This table holds calculated band gaps for 10 crystals of space group P2_1 that contain nitrogen. The method was r2SCAN, and the program GPAW. Mean atomic masses follow from the formulas alone and are not part of the computed results.

```
crystal    mean atomic mass (u)  band gap (eV)
SiGeN2O                    28.9            4.5
Mg2SiGeN4                  25.7            4.1
Zn2SiGeN4                  35.9            3.2
HfNbNO3                    55.6            2.9
TiSiN2O                    24.0            2.8
Ge2PN3                     36.4            1.1
Zn3MoN4                    43.5            0.6
Pt2PN3                     77.2            0.3
Pt2SbN3                    92.3            0.0
Pt2BiN3                   106.9            0.0
```

Although Zn2SiGeN4 and Ge2PN3 are close in mean atomic mass, at 35.9 u and 36.4 u, their band gap is 3.2 eV and 1.1 eV respectively. In general, the band gap is smaller where the mean atomic mass is higher. Compared with TiSiN2O, SiGeN2O has a higher mean atomic mass, 28.9 u against 24.0 u. Its band gap, however, is larger: 4.5 eV against 2.8 eV. For the 4 entries that contain silicon, the mean band gap comes to 3.6 eV. The rest of the table averages 0.8 eV.